### Computed elastic constant C11, birefringence, longitudinal speed of sound and isotopically pure lattice thermal conductivity at 300 K of crystals of space group I-4 that contain nitrogen

Here we gather the calculated elastic constant C11, birefringence, longitudinal speed of sound and isotopically pure lattice thermal conductivity at 300 K of 8 crystals of space group I-4 that contain nitrogen. Every value was obtained with PBEsol using VASP.

| crystal | C11 (GPa) | birefringence, extraordinary less ordinary index | longitudinal speed of sound (km/s) | lattice thermal conductivity at 300 K, single isotopes (W/(m K)) |
|---|---|---|---|---|
| AlNO4 | 100.45 | -0.01 | 5.724 | 7.6 |
| YAl2InN4 | 224.01 | -0.06 | 6.874 | 21.1 |
| Sc2AlGaN4 | 219.44 | -0.02 | 7.745 | 33.7 |
| ScAl2InN4 | 232.16 | -0.05 | 7.651 | 36.9 |
| ScAl2GaN4 | 244.79 | -0.02 | 8.409 | 48.0 |
| BNO4 | 245.07 | 0.00 | 9.072 | 71.6 |
| Al2GaBN4 | 358.15 | 0.01 | 10.022 | 75.1 |
| MgAl2GeN4 | 254.62 | -0.01 | 9.051 | 92.6 |

The longitudinal speed of sound ranges from 5.724 km/s for AlNO4 up to 10.022 km/s for Al2GaBN4, so these two crystals mark the lowest and the highest longitudinal speed of sound in the table. A general trend links the two properties, in that a higher longitudinal speed of sound usually comes with a higher isotopically pure lattice thermal conductivity at 300 K. Compare Sc2AlGaN4 with ScAl2InN4: Sc2AlGaN4 has the higher longitudinal speed of sound, 7.745 km/s against 7.651 km/s, while its isotopically pure lattice thermal conductivity at 300 K of 33.7 W/(m K) is lower than the 36.9 W/(m K) of ScAl2InN4.